Point defects in crystals that contain indium: change in volume per atom and distance to the site's neighbours

What follows is a table of 11 point defects in crystals that contain indium. The change in volume per atom and distance to the site's neighbours given for each were calculated in VASP with PBEsol.

<table>
<tr><th>crystal</th><th>crystal structure</th><th>defect</th><th>change in volume (%)</th><th>mean distance to neighbours (Å)</th></tr>
<tr><td>GaInSb2</td><td>R3m</td><td>Zn-doped, −1.5% biaxial strain in the (0001) plane, cell of 28 atoms</td><td>0.0</td><td>2.6266</td></tr>
<tr><td>In2SbP</td><td>R3m</td><td>14.3% Si</td><td>0.1</td><td>2.5888</td></tr>
<tr><td>In6WO12</td><td>R-3</td><td>8.33% N</td><td>1.1</td><td>2.2076</td></tr>
<tr><td>In2Ag3Sn</td><td>P4/mmm</td><td>8.33% Li</td><td>−0.1</td><td>3.0334</td></tr>
<tr><td>AlGa3In2P6</td><td>Cm</td><td>16.7% Si</td><td>1.4</td><td>2.4566</td></tr>
<tr><td>In6As5N</td><td>P31m</td><td>Al-doped, cell of 36 atoms</td><td>−1.5</td><td>1.8945</td></tr>
<tr><td>AlGa3In2As6</td><td>P3m1</td><td>11.1% Si</td><td>0.1</td><td>2.4262</td></tr>
<tr><td>Mg3InAg4</td><td>R-3m</td><td>Au-doped, cell of 32 atoms</td><td>−0.1</td><td>3.0341</td></tr>
<tr><td>Sc4In3N7</td><td>C2/m</td><td>O-doped, cell of 28 atoms</td><td>0.0</td><td>2.3287</td></tr>
<tr><td>AlIn2P3</td><td>P3m1</td><td>Hf-doped, cell of 24 atoms</td><td>−0.1</td><td>2.4863</td></tr>
<tr><td>Al4In4Sb3As5</td><td>Cm</td><td>25% Si</td><td>−0.6</td><td>2.4714</td></tr>
</table>

- The change in volume per atom spans a range from −1.5 % for Al-doped In6As5N up to 1.4 % for AlGa3In2P6 with 16.7% Si.
- The distance to the site's neighbours and the change in volume per atom do not appear to be related in any clear way for these crystals.
- Compare AlGa3In2P6 with 16.7% Si and Hf-doped AlIn2P3, whose distance to the site's neighbours values, 2.4566 Å and 2.4863 Å, nearly coincide. The change in volume per atom is 1.4 % for AlGa3In2P6 with 16.7% Si and −0.1 % for Hf-doped AlIn2P3, a clear difference.
- The 3 crystals that contain arsenic have a mean change in volume per atom of −0.7 %, the others one of 0.3 %.